### Minimum direct gaps for a set of crystals that contain molybdenum

Values of minimum direct gaps for 11 crystals that contain molybdenum are given below. They were calculated with CP2K 2026.2 at the PBE level. The crystal structures were relaxed beforehand with PBE+D3(BJ). The mean atomic mass is not a calculated result. It follows from the formula.

| crystal | structure | mean atomic mass (u) | minimum direct gap (eV) |
|---|---|---|---|
| CrMoO6 | Pm | 30.5 | 2.29 |
| WMo3S8 | Imm2 | 60.7 | 1.53 |
| Mo2SeS3 | Pm | 61.2 | 1.17 |
| Mo2SeS3 | P3m1 | 61.2 | 1.32 |
| WMoS4 | P-3m1 | 68.0 | 1.55 |
| WMoS4 | Pm | 68.0 | 1.60 |
| W3MoS8 | Imm2 | 75.3 | 1.56 |
| Mo2Se3S | P3m1 | 76.8 | 1.20 |
| Mo2TeSeS2 | Pm | 77.1 | 1.07 |
| WMoSe4 | Pmma | 99.3 | 1.06 |
| WMoTeSe3 | Imm2 | 107.4 | 0.84 |

CrMoO6 has the largest minimum direct gap in the table, at 2.29 eV. WMoTeSe3 has the smallest, at 0.84 eV. In most cases, the crystal with the higher mean atomic mass has the smaller minimum direct gap. The tendency does not hold for W3MoS8 and Mo2SeS3 (Pm). Here W3MoS8 has the higher mean atomic mass, 75.3 u against 61.2 u, but a larger minimum direct gap, 1.56 eV against 1.17 eV. The 6 crystals that contain selenium have a mean minimum direct gap of 1.11 eV. The others have a mean of 1.71 eV.